### Table of volume per atom, band gap and density, crystals of space group P4/nmm that contain bromine

For 6 crystals of space group P4/nmm that contain bromine, the volume per atom, band gap and density were calculated with r2SCAN+D3(BJ) using VASP. The results are collected in the following table.

```
crystal,volume per atom (Å³),band gap (eV),density (g/cm³)
SrCaBr4,33.408,3.718,3.71
SrSnBr4,31.356,2.910,4.64
PBr5,31.847,0.000,3.74
SrPbBr4,31.963,2.999,5.32
CuBr,21.173,1.367,5.63
BiBrO,20.942,2.548,8.06
```

In most cases, a crystal with a larger volume per atom has a lower density. Comparing SrPbBr4 with SrSnBr4 gives a counterexample. The volume per atom is larger for SrPbBr4 (31.963 Å³ against 31.356 Å³), while the density is higher (5.32 g/cm³ against 4.64 g/cm³).

That SrPbBr4 is denser than SrSnBr4 while occupying more volume per atom is due to the mass of its atoms: they average 102.4 u, compared with 87.7 u in SrSnBr4. With values of 21.173 Å³ and 20.942 Å³, CuBr and BiBrO hardly differ in volume per atom. Their density, however, is 5.63 g/cm³ and 8.06 g/cm³ respectively. Of the crystals in the table, SrCaBr4 has the largest volume per atom (33.408 Å³) and BiBrO the smallest (20.942 Å³). The 3 crystals that contain strontium have a mean volume per atom of 32.242 Å³, the remaining ones a mean of 24.654 Å³.